# Calculated shear modulus, lattice parameter a and transverse speed of sound for crystals of space group R3

So what's in the table: 14 crystals of space group R3, with shear modulus, lattice parameter a and transverse speed of sound for each, worked out using rigid-ion Morse in LAMMPS.

```
crystal	shear modulus (GPa)	a (Å)	transverse speed of sound (km/s)
MnZnSn2O6	61.5	5.3123	3.087
BaFe2SnO6	68.0	5.4314	3.283
TiCo2SnO6	66.2	5.1968	3.402
CaMgSn2O6	65.8	5.4017	3.512
LiAlSn2O6	72.7	5.1884	3.547
MgTiZnSnO6	68.5	5.1799	3.570
ZrTiCoNiO6	68.3	5.2393	3.606
ZrTiNi2O6	73.9	5.2250	3.734
Ca2TiSnO6	68.2	5.3737	3.926
Zn4SiGeSn2O12	101.9	5.0485	3.944
Ti2AlCuO6	80.6	4.9574	4.044
Mg2ZrTiO6	71.0	5.2497	4.114
MgTi2CoO6	75.5	5.0974	4.182
Sc3AlO6	103.4	5.1784	5.129
```

The largest lattice parameter a in the table belongs to BaFe2SnO6, at 5.4314 Å, and the smallest to Ti2AlCuO6, at 4.9574 Å. Crystals with a larger lattice parameter a mostly have a lower shear modulus. BaFe2SnO6 and MnZnSn2O6 don't follow the trend. The lattice parameter a of BaFe2SnO6 is 5.4314 Å, that of MnZnSn2O6 5.3123 Å, yet BaFe2SnO6 has the higher shear modulus: 68.0 GPa against 61.5 GPa. There's a further exception with MgTiZnSnO6 and ZrTiNi2O6. The lattice parameter a of ZrTiNi2O6 (5.2250 Å) is larger than that of MgTiZnSnO6 (5.1799 Å), and yet the shear modulus of ZrTiNi2O6, 73.9 GPa, is higher than that of MgTiZnSnO6, 68.5 GPa. If you split off the 3 crystals that contain aluminium, their average lattice parameter a is 5.1081 Å, compared with 5.2505 Å for the others. MgTiZnSnO6 and Sc3AlO6 have nearly the same lattice parameter a, 5.1799 Å and 5.1784 Å, but their shear modulus differs clearly: 68.5 GPa against 103.4 GPa.